# Table of longitudinal speed of sound, density of states near the Fermi level and Fermi velocity for crystals that contain lithium

The data set covers 8 crystals that contain lithium. For each of them the table gives the longitudinal speed of sound, density of states near the Fermi level and Fermi velocity, calculated with PBEsol in VASP 6.6.1.

```
crystal  structure  longitudinal speed of sound (km/s)  DOS within 0.2 eV of the Fermi level (states/eV per atom)  mean Fermi velocity (×10⁵ m/s)
LiSc2Rh    Heusler                                5.31                                                       0.62                           4.042
SrLi     CsCl type                                3.28                                                       1.01                           4.950
Li2InNi      F-43m                                4.37                                                       0.46                           6.852
LiPdSn2    Heusler                                3.58                                                       0.46                           7.784
LiAg      I4_1/amd                                3.62                                                       0.32                           8.873
LiMg        P4/mmm                                6.10                                                       0.41                           9.110
LiCu2Si    Heusler                                5.85                                                       0.22                          10.698
LiAl2Pd    Heusler                                6.25                                                       0.22                          10.726
```

The longitudinal speed of sound ranges from 3.28 km/s for SrLi up to 6.25 km/s for LiAl2Pd. Crystals with a higher longitudinal speed of sound mostly have a lower density of states near the Fermi level. LiSc2Rh has a higher longitudinal speed of sound than LiAg (5.31 km/s against 3.62 km/s), yet its density of states near the Fermi level is higher (0.62 states/eV per atom against 0.32 states/eV per atom).